### Elemental crystals: density of states near the Fermi level, volume per atom and density

Listed below are the density of states near the Fermi level, volume per atom and density of 10 elemental crystals. All values were obtained from calculations with WC in Quantum ESPRESSO 7.5.

| crystal | DOS within 0.2 eV of the Fermi level (states/eV per atom) | volume per atom (Å³) | density (g/cm³) |
|---|---|---|---|
| Re (hcp) | 0.79 | 14.66 | 21.09 |
| Co (hcp) | 0.85 | 10.42 | 9.39 |
| Ti (bcc) | 2.17 | 16.58 | 4.79 |
| Cs (bcc) | 1.28 | 110.74 | 1.99 |
| Ge (diamond) | 0.02 | 22.86 | 5.28 |
| Pd (R-3m) | 2.27 | 14.74 | 11.99 |
| In (I4/mmm) | 0.43 | 25.63 | 7.44 |
| Al (fcc) | 0.39 | 16.23 | 2.76 |
| Ti (fcc) | 1.65 | 16.73 | 4.75 |
| Pd (Fd-3m) | 1.70 | 15.57 | 11.35 |

Crystals with a larger volume per atom mostly have a lower density. In and Al run against this tendency. Although In has the larger volume per atom (25.63 Å³, compared with 16.23 Å³ for Al), its density of 7.44 g/cm³ is higher than the 2.76 g/cm³ of Al. The higher density of In compared with Al results from the mean atomic mass alone: 114.82 u for In against 26.98 u for Al. The volume per atom of In is in fact larger, but density is mass per volume, and the difference in mass is the greater effect. Although the volume per atom of Re (14.66 Å³) is close to that of Pd (R-3m) (14.74 Å³), their density differs clearly: 21.09 g/cm³ against 11.99 g/cm³.